### Surface energy, electron affinity, ionisation energy and band gap in films with (001) faces that contain oxygen, calculated values

The table lists the surface energy, electron affinity, ionisation energy and band gap of 18 films with (001) faces that contain oxygen, calculated with PBEsol in GPAW 26.7.0.

```
crystal      crystal structure    film  surface energy (J/m²)  electron affinity (eV)  ionisation energy (eV)  band gap (eV)
SrZrO3(001)               Pnma   8.6 Å                  1.249                    2.27                     5.8            3.6
ZrTiO4(001)             I4_1/a   7.8 Å                  1.060                    4.33                     7.4            3.1
AgO(001)                I4_1/a  11.5 Å                  0.770                    5.61                     5.9            0.3
AlHO2(001)                Pa-3   9.5 Å                  0.928                    2.74                     7.0            4.3
MgO(001)             rock salt   6.3 Å                  1.020                    1.74                     5.3            3.5
SiGeO4(001)            P-42_1m  11.1 Å                  2.650                    5.50                     6.4            0.9
NaVO3(001)                C2/c   5.5 Å                  0.353                    4.14                     7.4            3.2
MnWO4(001)                P2/c  10.0 Å                  1.066                    4.45                     5.2            0.8
ScTaO4(001)               P2/c   7.7 Å                  1.533                    3.54                     6.5            3.0
LuVO4(001)              I4_1/a   5.5 Å                  0.740                    4.49                     7.4            2.9
LaNbO4(001)             I4_1/a   8.6 Å                  0.734                    2.98                     6.9            3.9
Bi2O3(001)             P-42_1c   8.3 Å                  0.656                    4.51                     6.3            1.8
GeO2(001)               rutile   8.7 Å                  2.209                    6.44                     7.0            0.6
CsCNO(001)                Pnma  11.2 Å                  0.095                    1.23                     5.7            4.5
BeO(001)              P4_2/mnm  12.1 Å                  2.300                    0.74                     6.8            6.0
ZrO2(001)                 Pnma   9.7 Å                  1.229                    4.08                     7.5            3.4
HfGeO4(001)             I4_1/a   7.8 Å                  1.153                    3.88                     7.6            3.7
HfO2(001)             I4_1/amd   7.8 Å                  1.360                    2.31                     6.0            3.7
```

In this table, the surface energy and the band gap show no clear relation. At 2.650 J/m², the surface energy of SiGeO4(001) is the highest in the table. That of CsCNO(001), at 0.095 J/m², is the lowest.